**Band gaps for a set of crystals that contain iodine**

The band gaps listed here for 10 crystals that contain iodine are calculated values (rSCAN, Quantum ESPRESSO). Before the property calculations, each structure was relaxed with PBEsol. The mean atomic mass is not a calculated result but follows from the formula.

| crystal | mean atomic mass (u) | band gap (eV) |
|---|---|---|
| CsRbI2 (P4/mmm) | 118.04 | 4.2 |
| Ag2ICl (P3m1) | 94.52 | 1.3 |
| CsI (rock salt) | 129.91 | 4.5 |
| Y2PICl2 (Pmmm) | 67.76 | 0.0 |
| KI (CsCl type) | 83.00 | 4.0 |
| CsSrI3 (Cm) | 120.25 | 4.3 |
| Au2ICl (P3m1) | 139.07 | 0.0 |
| Li2ICl (P3m1) | 44.06 | 4.5 |
| SrCaPI (P4/mmm) | 71.39 | 0.0 |
| Cu2ICl (P3m1) | 72.36 | 1.0 |

No steady rise or fall in band gap appears down the group: Cu2ICl 1.0 eV, Ag2ICl 1.3 eV, Au2ICl 0.0 eV. Here the band gap gives no clear indication of the mean atomic mass.